Crystals that contain indium: calculated Poisson's ratio, Debye temperature, formation energy and shear modulus

We calculated the Poisson's ratio, Debye temperature, formation energy and shear modulus of 12 crystals that contain indium with PBEsol in the unnamed plane-wave code. The results are collected in the table below.

```
crystal	Poisson's ratio	elastic Debye temperature (K)	formation energy (eV/atom)	shear modulus (GPa)
Al3GaInN5 (R3m)	0.28	647	-0.91	93.6
Zn2AlGa2InO8 (C2/m)	0.30	552	-1.96	79.9
Y3InO6 (Pc)	0.32	461	-3.08	63.7
In2Ru (Fddd)	0.32	293	0.03	54.0
In4CoPd (P4/mmm)	0.34	242	-0.17	33.3
GaIn3As4 (Amm2)	0.29	252	-0.21	28.6
In3As2P (Cmc2_1)	0.30	249	-0.19	27.1
NaIn3Ag2S6 (C2/m)	0.33	272	-0.57	26.5
Ga2InSb3 (C222)	0.27	226	-0.09	25.6
Al2In4Sb5P (P3m1)	0.30	223	-0.08	22.9
GaIn3Se4 (Cmmm)	0.35	196	-0.42	18.1
LiInTe2 (Imma)	0.33	180	-0.50	15.3
```

Among these crystals, the shear modulus ranges from 15.3 GPa for LiInTe2 to 93.6 GPa for Al3GaInN5. As a rule of thumb for this table, the higher the shear modulus, the higher the Debye temperature. Not every pair of crystals follows it. In4CoPd and NaIn3Ag2S6 do not follow this tendency. In4CoPd has the higher shear modulus (33.3 GPa against 26.5 GPa), but its Debye temperature is lower (242 K against 272 K).